**Films with (110) faces, work function, mean nearest-neighbour distance and surface energy**

Computed with LDA (SIESTA 5.4.2): work function, mean nearest-neighbour distance and surface energy for 15 films with (110) faces.

| crystal | crystal structure | film | work function (eV) | mean nearest-neighbour distance (Å) | surface energy (J/m²) |
|---|---|---|---|---|---|
| Pd(110) | fcc | 6.9 Å | 5.06 | 2.631 | 2.3 |
| FeSi2(110) | fluorite | 9.4 Å | 4.86 | 2.285 | 2.0 |
| CdS(110) | rock salt | 5.7 Å | 4.91 | 2.630 | 1.0 |
| In(110) | bcc | 15.7 Å | 4.00 | 3.186 | 0.5 |
| NbO(110) | Pm-3m | 4.0 Å | 2.92 | 1.983 | 3.3 |
| Li2ZnGe(110) | F-43m | 4.3 Å | 3.16 | 2.529 | 0.9 |
| Fe2PdPt(110) | Pmmm | 8.7 Å | 5.23 | 2.568 | 2.4 |
| MgCdAg2(110) | Heusler | 7.0 Å | 4.25 | 2.797 | 1.2 |
| MnPtSb(110) | half-Heusler | 6.6 Å | 4.67 | 2.584 | 1.4 |
| Sn(110) | fcc | 5.1 Å | 4.29 | 3.129 | 0.5 |
| Cu(110) | fcc | 3.8 Å | 4.72 | 2.401 | 2.5 |
| FeNi(110) | P4/mmm | 7.0 Å | 4.60 | 2.393 | 3.4 |
| AlPt(110) | CsCl type | 17.3 Å | 4.80 | 2.590 | 1.4 |
| AlCo(110) | CsCl type | 3.9 Å | 4.71 | 2.446 | 2.8 |
| NbC(110) | zinc blende | 3.4 Å | 4.38 | 2.005 | 2.5 |

Mean surface energy: 2.6 J/m² for the 3 crystals that contain iron, 1.7 J/m² for the others. Where the surface energy is higher, the mean nearest-neighbour distance is mostly smaller. An exception: Pd(110) has a higher surface energy than Li2ZnGe(110) (2.3 J/m², 0.9 J/m²), and still its mean nearest-neighbour distance is larger (2.631 Å, 2.529 Å).